Density of states near the Fermi level and outward shift of the neighbours of gallium vacancies in crystals that contain gallium

The following density of states near the Fermi level and outward shift of the neighbours values were obtained from GPAW calculations with PBEsol. The set comprised 12 gallium vacancies in crystals that contain gallium.

```
crystal    crystal structure                                                     defect  DOS within 0.4 eV of the Fermi level (states/eV per atom)  mean outward shift of neighbours (Å)
LiGa                   Fd-3m                               Ga vacancy, cell of 31 atoms                                                        0.2                                −0.291
Ga3InC3                P-6m2                 Ga vacancy (4-fold site), cell of 27 atoms                                                        0.2                                 0.878
NaGa4                 I4/mmm                 Ga vacancy (4-fold site), cell of 24 atoms                                                        0.3                                −0.055
SrAl2Ga2                Imm2                 Ga vacancy (5-fold site), cell of 24 atoms                                                        0.3                                −0.272
Li3Ga2Ag3              P-6m2                 Ga vacancy (site 2 of 2), cell of 23 atoms                                                        0.3                                −0.004
AlGaAu                  R-3m                               Ga vacancy, cell of 23 atoms                                                        0.3                                 0.019
Al2Ga                   C2/m                               Ga vacancy, cell of 35 atoms                                                        0.4                                −0.072
NbVGa6                  C2/m  Ga vacancy (next to 8 Ga, 3 Nb and 1 V), cell of 23 atoms                                                        0.4                                −0.080
Be4GaRe                F-43m                               Ga vacancy, cell of 23 atoms                                                        0.4                                −0.005
Nb3Ga2                P4/mbm                               Ga vacancy, cell of 29 atoms                                                        0.6                                −0.062
YGa2                  P6/mmm                               Ga vacancy, cell of 23 atoms                                                        0.6                                −0.254
GaMo2C              P6_3/mmc                               Ga vacancy, cell of 31 atoms                                                        0.6                                 0.001
```

The outward shift of the neighbours ranged from −0.291 Å for the Ga vacancy in LiGa to 0.878 Å for the Ga vacancy in Ga3InC3. No clear relation between the outward shift of the neighbours and the density of states near the Fermi level was found in this table.